Calculated minimum optical phonon frequency and longitudinal speed of sound for crystals that contain caesium

Calculated values only: minimum optical phonon frequency and longitudinal speed of sound of 10 crystals that contain caesium, obtained with MACE at the MACE-MPA-0+D3(BJ) level.

| crystal | min. optical phonon at Γ (cm⁻¹) | longitudinal speed of sound (km/s) |
|---|---|---|
| Cs2MgS2O6 (R-3m) | 86.4 | 4.327 |
| CsLaAu4O8 (I-4) | 83.7 | 3.936 |
| Cs2HgS2O6 (R-3m) | 60.6 | 3.040 |
| CsLiNb2O6 (R3) | 54.2 | 4.408 |
| CsCdAs3O6 (R3) | 50.3 | 2.650 |
| Cs2ScCoBr6 (P-3m1) | 28.1 | 2.314 |
| Cs2PbSe3 (C2/m) | 24.8 | 2.123 |
| Cs3AgO (P6_3/mmc) | 23.0 | 2.294 |
| Cs2Sn2I3Br3 (Pmmm) | −46.9 | 2.721 |
| Cs2TaNbO6 (P4/mmm) | −315.7 | 6.522 |

No clear relation between minimum optical phonon frequency and longitudinal speed of sound shows up in this table. Mean longitudinal speed of sound: 3.882 km/s for the 7 crystals that contain oxygen, 2.386 km/s for all others. Negative values in the phonon frequencies below are imaginary frequencies written with a minus sign. Where one appears, the structure is not stable as given.